**Table of density and volume per atom for crystals of space group Pm-3m**

This page collects calculated density and volume per atom for 9 crystals of space group Pm-3m. The calculations were carried out in VASP at the r2SCAN level. The mean atomic mass column is obtained from the formula alone, not from the calculations.

| crystal | mean atomic mass (u) | density (g/cm³) | volume per atom (Å³) |
|---|---|---|---|
| CaMg3F8 | 22.1 | 3.40 | 10.771 |
| Sr3CaSe4 | 77.4 | 4.30 | 29.838 |
| Sc3GaN4 | 32.6 | 4.88 | 11.082 |
| Sc3TlB | 70.0 | 5.67 | 20.503 |
| Ti3CdC | 53.6 | 5.89 | 15.105 |
| Zr3WN4 | 64.2 | 9.23 | 11.547 |
| Pb3BiN | 168.9 | 10.63 | 26.382 |
| Ta3NbC4 | 85.5 | 12.71 | 11.170 |
| YPt3B | 137.0 | 14.17 | 16.059 |

Among the listed crystals, the volume per atom is largest for Sr3CaSe4, at 29.838 Å³, and smallest for CaMg3F8, at 10.771 Å³. Crystals with a larger volume per atom tend to have a higher mean atomic mass as well. Sr3CaSe4 and YPt3B go against this. Although the volume per atom of Sr3CaSe4 (29.838 Å³) is larger than that of YPt3B (16.059 Å³), a lower mean atomic mass is obtained for Sr3CaSe4: 77.4 u against 137.0 u.